Calculated density and mean nearest-neighbour distance for crystals of space group I-42m

Listed here are 9 crystals of space group I-42m with their density and mean nearest-neighbour distance, as calculated with PET-OMAD-S in UPET 0.3.1. Mean atomic masses are taken from the formula of each crystal. They are not calculated results.

| crystal | density (g/cm³) | mean atomic mass (u) | mean nearest-neighbour distance (Å) |
|---|---|---|---|
| ZnAl2Se4 | 4.4 | 62 | 2.4172 |
| Cu2HgCl4 | 4.8 | 67 | 2.3166 |
| BaSrPb2S6 | 4.9 | 83 | 2.5952 |
| Cu2HgBr4 | 5.8 | 92 | 2.4494 |
| Hf3TiS8 | 5.9 | 70 | 2.4166 |
| Cu2HgI4 | 6.2 | 119 | 2.6166 |
| Hf3SnS8 | 6.3 | 76 | 2.4765 |
| GaIn3Te4 | 6.5 | 116 | 2.8804 |
| Au2HgSiTe4 | 7.7 | 142 | 2.6364 |

I see a general tendency for the mean nearest-neighbour distance to be larger in crystals whose mean atomic mass is higher. Compare Cu2HgCl4 and ZnAl2Se4. Although the mean atomic mass of Cu2HgCl4 (67 u) is higher than that of ZnAl2Se4 (62 u), the mean nearest-neighbour distance of Cu2HgCl4 (2.3166 Å) is smaller than that of ZnAl2Se4 (2.4172 Å). In the series Cu2HgCl4 2.3166 Å, Cu2HgBr4 2.4494 Å, Cu2HgI4 2.6166 Å a single element is replaced by the next one down its group each time, and each replacement raises the mean nearest-neighbour distance.